Crystals of space group Cmcm that contain oxygen: longitudinal speed of sound, formation energy and transverse speed of sound

Data: longitudinal speed of sound, formation energy and transverse speed of sound of 8 crystals of space group Cmcm that contain oxygen, each value calculated in MACE 0.3.16 with MACE-MPA-0.

| crystal | longitudinal speed of sound (km/s) | formation energy (eV/atom) | transverse speed of sound (km/s) |
|---|---|---|---|
| BaCaTi2O6 | 7.8 | -3.22 | 4.38 |
| MgZr2O5 | 6.8 | -3.32 | 3.55 |
| BaZr2PbO6 | 5.4 | -2.98 | 3.21 |
| CdSn2O5 | 5.4 | -1.62 | 2.40 |
| Na2TeO4 | 4.0 | -1.50 | 2.15 |
| LiTaO3 | 3.9 | -2.71 | 1.64 |
| BaCdSO | 3.8 | -1.62 | 1.85 |
| CsAgO | 2.7 | -0.85 | 1.27 |

A higher longitudinal speed of sound generally goes with a lower formation energy. CdSn2O5 and LiTaO3 run against this tendency. CdSn2O5 has the higher longitudinal speed of sound, 5.4 km/s against 3.9 km/s, but its formation energy, -1.62 eV/atom, is higher than the -2.71 eV/atom of LiTaO3. Highest value of formation energy: CsAgO, -0.85 eV/atom. Lowest value: MgZr2O5, -3.32 eV/atom.